For 17 crystals of space group P6_3mc that contain oxygen we calculated the formation energy, volume per atom and density with SevenNet-l3i5, running SevenNet, and the results are summarised below.

```json
[
  {"crystal": "Mg2Sn3O8", "formation energy (eV/atom)": -1.9340, "volume per atom (Å³)": 12.6, "density (g/cm³)": 5.392},
  {"crystal": "SnSiO4", "formation energy (eV/atom)": -1.9796, "volume per atom (Å³)": 22.8, "density (g/cm³)": 2.563},
  {"crystal": "Mg6SiO8", "formation energy (eV/atom)": -2.1331, "volume per atom (Å³)": 14.8, "density (g/cm³)": 2.260},
  {"crystal": "SiGe6O8", "formation energy (eV/atom)": -1.4697, "volume per atom (Å³)": 17.1, "density (g/cm³)": 3.839},
  {"crystal": "Mg2Ti3O8", "formation energy (eV/atom)": -2.9439, "volume per atom (Å³)": 11.2, "density (g/cm³)": 3.650},
  {"crystal": "SiSn6O8", "formation energy (eV/atom)": -1.5807, "volume per atom (Å³)": 19.1, "density (g/cm³)": 5.024},
  {"crystal": "Mg2Hf3O8", "formation energy (eV/atom)": -3.2096, "volume per atom (Å³)": 12.6, "density (g/cm³)": 7.192},
  {"crystal": "SiGeO4", "formation energy (eV/atom)": -2.1406, "volume per atom (Å³)": 19.1, "density (g/cm³)": 2.381},
  {"crystal": "MgZn2O3", "formation energy (eV/atom)": -1.8399, "volume per atom (Å³)": 12.3, "density (g/cm³)": 4.551},
  {"crystal": "TiSiO4", "formation energy (eV/atom)": -2.9056, "volume per atom (Å³)": 21.0, "density (g/cm³)": 1.845},
  {"crystal": "Mg2Zr3O8", "formation energy (eV/atom)": -3.0404, "volume per atom (Å³)": 13.0, "density (g/cm³)": 4.409},
  {"crystal": "MgZn4O5", "formation energy (eV/atom)": -1.6798, "volume per atom (Å³)": 12.4, "density (g/cm³)": 4.908},
  {"crystal": "SiPb6O8", "formation energy (eV/atom)": -1.4650, "volume per atom (Å³)": 20.9, "density (g/cm³)": 7.425},
  {"crystal": "Ti3NbO8", "formation energy (eV/atom)": -2.8074, "volume per atom (Å³)": 12.2, "density (g/cm³)": 4.144},
  {"crystal": "Mg2Ge3O8", "formation energy (eV/atom)": -1.9827, "volume per atom (Å³)": 10.7, "density (g/cm³)": 4.713},
  {"crystal": "ZnO", "formation energy (eV/atom)": -1.4367, "volume per atom (Å³)": 12.4, "density (g/cm³)": 5.448},
  {"crystal": "MgCd4O5", "formation energy (eV/atom)": -1.3014, "volume per atom (Å³)": 16.2, "density (g/cm³)": 5.691}
]
```

The values give no clear sign that volume per atom and density are connected in this set. The density follows from the mean atomic mass over the volume per atom, times 1.6605 to convert from u per Å³ to g/cm³.